# Distance to the site's neighbours and change in volume per atom of point defects in crystals that contain sulfur

Shown below are 8 point defects in crystals that contain sulfur with their distance to the site's neighbours and change in volume per atom. All values were calculated with MACE-MPA-0 using MACE.

```
crystal    crystal structure                                                             defect  mean distance to neighbours (Å)  change in volume (%)
ZnAg2SiS4                 Pc                                         Cu-doped, cell of 32 atoms                             2.31                -0.352
Zn5CdS6                  R3m                                                             20% Al                             2.38                -0.058
Co3Sn2S2                R-3m                                                           12.5% Sb                             2.72                 0.119
Cd3TeSeS                P3m1                                         As-doped, cell of 36 atoms                             2.66                 0.414
NaInS2                  R-3m                                         Se-doped, cell of 28 atoms                             2.85                 1.052
LiTiS2                 P-3m1                                                           5.56% As                             2.57                 1.145
Co3S4                  Fd-3m                                                           8.33% Mn                             2.33                 1.165
Cu2ZnSnS4                I-4  Cd-doped, +2% biaxial strain in the (001) plane, cell of 32 atoms                             2.54                 1.930
```

Of the crystals in the table, Cd-doped Cu2ZnSnS4 has the largest change in volume per atom at 1.930 %, and Cu-doped ZnAg2SiS4 has the smallest, at -0.352 %. Knowing the distance to the site's neighbours of a crystal in this table says little about its change in volume per atom. The distance to the site's neighbours does not settle the change in volume per atom, as Cu-doped ZnAg2SiS4 and Co3S4 with 8.33% Mn show. Their distance to the site's neighbours is close (2.31 Å against 2.33 Å), while their change in volume per atom is -0.352 % against 1.165 %.